Minimum optical phonon frequency, bulk modulus and mean nearest-neighbour distance of crystals that contain scandium

UPET 0.3.1 calculations at the PET-MAD-S 1.6 level were carried out for 6 crystals that contain scandium, and the resulting minimum optical phonon frequency, bulk modulus and mean nearest-neighbour distance are tabulated below.

```
crystal	min. optical phonon at Γ (cm⁻¹)	bulk modulus (GPa)	mean nearest-neighbour distance (Å)
ScIrSb (P-62m)	-60.3	135.17	2.743
MgScS2I (I-4m2)	60.3	52.24	2.565
Y2Sc2InN5 (Immm)	92.2	170.37	2.304
Sc2TaNbN4 (P-6m2)	119.4	249.42	2.204
ScAlN2 (P4/mmm)	171.3	216.00	2.147
ScInN2 (Pna2_1)	100.5	133.07	2.119
```

Of all entries, the minimum optical phonon frequency is highest for ScAlN2 (171.3 cm⁻¹) and lowest for ScIrSb (-60.3 cm⁻¹). Where the mean nearest-neighbour distance is larger, the minimum optical phonon frequency is, as a rule, lower. An exception is formed by Sc2TaNbN4 and ScInN2: the mean nearest-neighbour distance of Sc2TaNbN4 (2.204 Å) is larger than that of ScInN2 (2.119 Å), yet its minimum optical phonon frequency (119.4 cm⁻¹) is higher than that of ScInN2 (100.5 cm⁻¹). Where a phonon frequency is shown as negative, an imaginary frequency is meant. A structure with an imaginary frequency is not stable in the form in which it was calculated.